**Calculated values of densities of states near the Fermi level for crystals of two elements**

The following table gives the densities of states near the Fermi level for 9 crystals of two elements. These values come from r2SCAN calculations carried out in VASP. All structures used here were relaxed beforehand with PBE. Mean atomic masses are obtained from the formula and are not results of the calculations.

| crystal | structure | DOS within 0.2 eV of the Fermi level (states/eV per atom) | mean atomic mass (u) |
|---|---|---|---|
| GeSn2 | P-3m1 | 0.08 | 103.35 |
| MgCu2 | I4/mmm | 0.30 | 50.47 |
| SiGe | P2/c | 0.36 | 50.36 |
| VN | P6_3/mmc | 0.38 | 32.47 |
| AlGa | P-3m1 | 0.38 | 48.35 |
| TiAl3 | Imm2 | 0.40 | 32.20 |
| Fe2As | P4/nmm | 0.67 | 62.20 |
| CuPt3 | Pmmm | 1.30 | 162.20 |
| CrNi4 | I4/m | 1.34 | 57.35 |

The highest density of states near the Fermi level in the set belongs to CrNi4, at 1.34 states/eV per atom, while GeSn2 has the lowest density of states near the Fermi level, at 0.08 states/eV per atom. Across these crystals, the mean atomic mass does not follow the density of states near the Fermi level in any clear way.